For 17 nitrogen vacancies, the defect formation energy and density of states near the Fermi level were calculated with Quantum ESPRESSO 7.5 at the PBEsol level and are given in the table.

```json
[
  {"crystal": "TiMoN2", "crystal structure": "P3m1", "defect": "N vacancy (site 4 of 4), cell of 31 atoms", "defect formation energy (eV)": 3.321, "DOS within 0.4 eV of the Fermi level (states/eV per atom)": 0.539},
  {"crystal": "W2MoN3", "crystal structure": "R32", "defect": "N vacancy, cell of 23 atoms", "defect formation energy (eV)": 0.335, "DOS within 0.4 eV of the Fermi level (states/eV per atom)": 0.441},
  {"crystal": "Ni2HN", "crystal structure": "P-4m2", "defect": "N vacancy, cell of 31 atoms", "defect formation energy (eV)": 0.716, "DOS within 0.4 eV of the Fermi level (states/eV per atom)": 0.437},
  {"crystal": "Ti2NbN3", "crystal structure": "I4/mmm", "defect": "N vacancy (next to 4 Nb and 2 Ti), cell of 29 atoms", "defect formation energy (eV)": 2.114, "DOS within 0.4 eV of the Fermi level (states/eV per atom)": 0.434},
  {"crystal": "HfTi4N5", "crystal structure": "C2/m", "defect": "N vacancy (next to 2 Hf and 4 Ti), cell of 29 atoms", "defect formation energy (eV)": 3.167, "DOS within 0.4 eV of the Fermi level (states/eV per atom)": 0.408},
  {"crystal": "Zr2TiN3", "crystal structure": "P-3m1", "defect": "N vacancy (next to 6 Zr), cell of 23 atoms", "defect formation energy (eV)": 3.590, "DOS within 0.4 eV of the Fermi level (states/eV per atom)": 0.390},
  {"crystal": "TiMo3CN3", "crystal structure": "P3m1", "defect": "N vacancy (site 2 of 3), cell of 31 atoms", "defect formation energy (eV)": 3.238, "DOS within 0.4 eV of the Fermi level (states/eV per atom)": 0.385},
  {"crystal": "Hf2TiN3", "crystal structure": "I4/mmm", "defect": "N vacancy (next to 5 Hf and 1 Ti), cell of 29 atoms", "defect formation energy (eV)": 3.631, "DOS within 0.4 eV of the Fermi level (states/eV per atom)": 0.371},
  {"crystal": "Zr2Nb3CN4", "crystal structure": "Cm", "defect": "N vacancy (site 3 of 4), cell of 29 atoms", "defect formation energy (eV)": 2.613, "DOS within 0.4 eV of the Fermi level (states/eV per atom)": 0.353},
  {"crystal": "HfNb3N4", "crystal structure": "P-6m2", "defect": "N vacancy (next to 6 Nb), cell of 31 atoms", "defect formation energy (eV)": 3.299, "DOS within 0.4 eV of the Fermi level (states/eV per atom)": 0.351},
  {"crystal": "TaMoN2", "crystal structure": "P3m1", "defect": "N vacancy (site 3 of 4), cell of 31 atoms", "defect formation energy (eV)": 2.011, "DOS within 0.4 eV of the Fermi level (states/eV per atom)": 0.339},
  {"crystal": "Ti2CN", "crystal structure": "P-3m1", "defect": "N vacancy (site 2 of 2), cell of 47 atoms", "defect formation energy (eV)": 2.956, "DOS within 0.4 eV of the Fermi level (states/eV per atom)": 0.295},
  {"crystal": "Zr2CN", "crystal structure": "P4/mmm", "defect": "N vacancy, cell of 31 atoms", "defect formation energy (eV)": 3.717, "DOS within 0.4 eV of the Fermi level (states/eV per atom)": 0.247},
  {"crystal": "Hf2CN", "crystal structure": "R-3m", "defect": "N vacancy, cell of 27 atoms", "defect formation energy (eV)": 3.397, "DOS within 0.4 eV of the Fermi level (states/eV per atom)": 0.217},
  {"crystal": "GaInAsN", "crystal structure": "P3m1", "defect": "N vacancy, cell of 35 atoms", "defect formation energy (eV)": 1.195, "DOS within 0.4 eV of the Fermi level (states/eV per atom)": 0.155},
  {"crystal": "YSc5N6", "crystal structure": "P-3m1", "defect": "N vacancy (site 3 of 3), cell of 35 atoms", "defect formation energy (eV)": 3.268, "DOS within 0.4 eV of the Fermi level (states/eV per atom)": 0.136},
  {"crystal": "Al2Ga2AsN3", "crystal structure": "Pm", "defect": "N vacancy (site 1 of 3), cell of 31 atoms", "defect formation energy (eV)": 2.720, "DOS within 0.4 eV of the Fermi level (states/eV per atom)": 0.120}
]
```

The N vacancy in TiMoN2 has the highest density of states near the Fermi level (0.539 states/eV per atom) and the N vacancy in Al2Ga2AsN3 the lowest (0.120 states/eV per atom). Comparing the defect formation energy with the density of states near the Fermi level for these crystals gives no clear relation.